### Results: minimum direct gaps for crystals that contain tungsten

I used VASP with vdW-DF-cx to calculate the minimum direct gaps of the 12 crystals that contain tungsten in this table. Structure relaxation was done earlier, with PBE+D3(BJ). I did not calculate the mean atomic mass. It is fixed by the formula of each crystal.

```
crystal    structure  minimum direct gap (eV)  mean atomic mass (u)
WMoSe2S2          Pm                    1.401                  83.6
Cu2WS4         P-42m                    1.672                  62.7
WMoSe4         P-6m2                    1.339                  99.3
W2Mo2Se7S         Cm                    1.225                  95.4
WMo3Se8        P-6m2                    1.371                  92.0
W3MoSe8         Pmm2                    1.047                 106.6
WMo2S6            Cm                    0.965                  63.1
WSeS             R3m                    1.800                  98.3
WMoSe4          Pmma                    1.056                  99.3
W2Se3S          P3m1                    1.322                 106.1
WTeS          P6_3mc                    1.463                 114.5
WSe2        P6_3/mmc                    1.557                 113.9
```

Set side by side, the minimum direct gaps and mean atomic masses of these crystals show no clear pattern. The minimum direct gap ranges from 0.965 eV for WMo2S6 to 1.800 eV for WSeS.